Calculated bulk modulus, mean nearest-neighbour distance, Young's modulus and formation energy are given below for 10 crystals that contain iron. All values were obtained with PET-OMat-S using UPET 0.3.1.

```
crystal,structure,bulk modulus (GPa),mean nearest-neighbour distance (Å),Young's modulus (GPa),formation energy (eV/atom)
FeCo2S4,C2/m,82,2.2356,138,-0.41
Mn2FeCoNi10Pd2,I4/mmm,180,2.4914,220,-0.08
FeNi5,Pmmm,183,2.4830,236,-0.04
FeNi2Ir3,P3m1,270,2.5335,313,0.03
LaLuFe4,F-43m,76,2.7302,90,-0.01
V12FeCoNi2,Fm-3,190,2.3843,234,-0.17
CeFeIrP2,I-4m2,99,2.4734,145,-0.95
Mn3Fe6SiGe2,Immm,254,2.4245,285,-0.21
MnFeP,P4/nmm,157,2.2495,226,-0.50
Fe3Ni5,Amm2,241,2.4409,271,-0.02
```

The mean nearest-neighbour distance is largest for LaLuFe4, at 2.7302 Å, and smallest for FeCo2S4, at 2.2356 Å. Where the mean nearest-neighbour distance is larger, the formation energy is usually higher too, although the relation is not strict. Compare CeFeIrP2 and V12FeCoNi2: the mean nearest-neighbour distance is larger for CeFeIrP2 (2.4734 Å as opposed to 2.3843 Å), yet the formation energy of CeFeIrP2 is lower, at -0.95 eV/atom against -0.17 eV/atom. Mn2FeCoNi10Pd2 and Fe3Ni5 also run against the trend: Mn2FeCoNi10Pd2 has the larger mean nearest-neighbour distance (2.4914 Å against 2.4409 Å), yet its formation energy of -0.08 eV/atom is lower than that of Fe3Ni5 (-0.02 eV/atom). A similar mean nearest-neighbour distance does not guarantee a similar formation energy: FeNi5 and CeFeIrP2 have a mean nearest-neighbour distance of 2.4830 Å and 2.4734 Å, but a formation energy of -0.04 eV/atom and -0.95 eV/atom.